Density of states near the Fermi level and density of crystals of space group R32

For 10 crystals of space group R32, the density of states near the Fermi level and density given here were calculated with PBE, using GPAW.

\begin{tabular}{lrr}
\hline
crystal & DOS within 0.2 eV of the Fermi level (states/eV per atom) & density (g/cm³) \\
\hline
LaNi2BO6 & 0.6 & 5.822 \\
Zn5Sn & 0.3 & 6.654 \\
Zn5Ge & 0.2 & 6.507 \\
Mo3PC2 & 0.3 & 8.003 \\
Li5Sb & 0.4 & 2.355 \\
Hf3Ga2W3 & 1.1 & 14.260 \\
Zn5Pb & 0.3 & 7.578 \\
VCr2N3 & 0.7 & 6.587 \\
Li5As & 0.4 & 1.854 \\
CaHfRu2O6 & 0.5 & 7.639 \\
\hline
\end{tabular}

No clear connection between the density of states near the Fermi level and the density can be seen among these crystals. The density is highest for Hf3Ga2W3 and lowest for Li5As, with values of 14.260 g/cm³ and 1.854 g/cm³. The series Zn5Ge 6.507 g/cm³, Zn5Sn 6.654 g/cm³, Zn5Pb 7.578 g/cm³ replaces one element by the next heavier one in its group, and the density increases each time.